**Calculated density of states near the Fermi level and lattice parameter a of crystals of space group P-62m that contain titanium**

The following table gathers 6 crystals of space group P-62m that contain titanium, together with their density of states near the Fermi level and lattice parameter a as calculated at the r2SCAN level in VASP.

\begin{tabular}{lrr}
\hline
crystal & DOS within 0.2 eV of the Fermi level (states/eV per atom) & a (Å) \\
\hline
Ti5V & 1.37 & 5.0152 \\
La3TiO6 & 0.40 & 7.3013 \\
TiGaNi & 0.55 & 6.7020 \\
ZrTi5 & 1.01 & 5.1969 \\
Sc3TiO6 & 0.43 & 6.3427 \\
Y3TiO6 & 0.40 & 6.8293 \\
\hline
\end{tabular}

Crystals with a higher density of states near the Fermi level tend to have a smaller lattice parameter a. You can see an exception in TiGaNi and Sc3TiO6: TiGaNi has the higher density of states near the Fermi level of the two, 0.55 states/eV per atom compared with 0.43 states/eV per atom, and still its lattice parameter a (6.7020 Å) is larger than that of Sc3TiO6 (6.3427 Å). The series Sc3TiO6 6.3427 Å, Y3TiO6 6.8293 Å, La3TiO6 7.3013 Å shows what happens when one element moves down its group: the lattice parameter a rises with every step. As for the lattice parameter a, the two ends of the range are marked by La3TiO6 with 7.3013 Å and by Ti5V with 5.0152 Å. Averaged over the 3 crystals that contain oxygen, the lattice parameter a comes to 6.8244 Å, compared with 5.6380 Å for the rest of the table.